The values of band gap, elastic constant C12, density and elastic constant C11 in the table come from r2SCAN+D3(BJ) calculations in VASP on 11 crystals of space group P-3m1.

```
crystal  band gap (eV)  C12 (GPa)  density (g/cm³)  C11 (GPa)
Mg3P2              1.6      60.48            2.365        132
ZrSi3S8            0.5      48.84            3.098        168
K2GeF6             7.1      27.68            3.575         77
Mg3Sb2             0.5      41.88            4.106         85
Zr2SeS3            0.9      27.08            4.216        137
Rb2GeF6            7.1      25.35            4.320         65
TiSeS              0.0      28.57            4.323        137
ZrSeS              0.6      26.35            4.659        130
Zr2Se3S            0.7      24.95            5.019        124
SnSeS              0.9      33.38            5.170        123
TaPtSe4            0.0      41.07            8.605        142
```

A larger band gap tends to go with a lower elastic constant C11 in this set. Mg3P2 and Mg3Sb2 run against this tendency: Mg3P2 has the larger band gap of the two (1.6 eV against 0.5 eV), yet its elastic constant C11, 132 GPa, is higher than that of Mg3Sb2, 85 GPa. The elastic constant C11 ranges from 65 GPa for Rb2GeF6 to 168 GPa for ZrSi3S8. Averaged over the 6 crystals that contain sulfur, the elastic constant C11 comes to 136 GPa, against 100 GPa for the rest.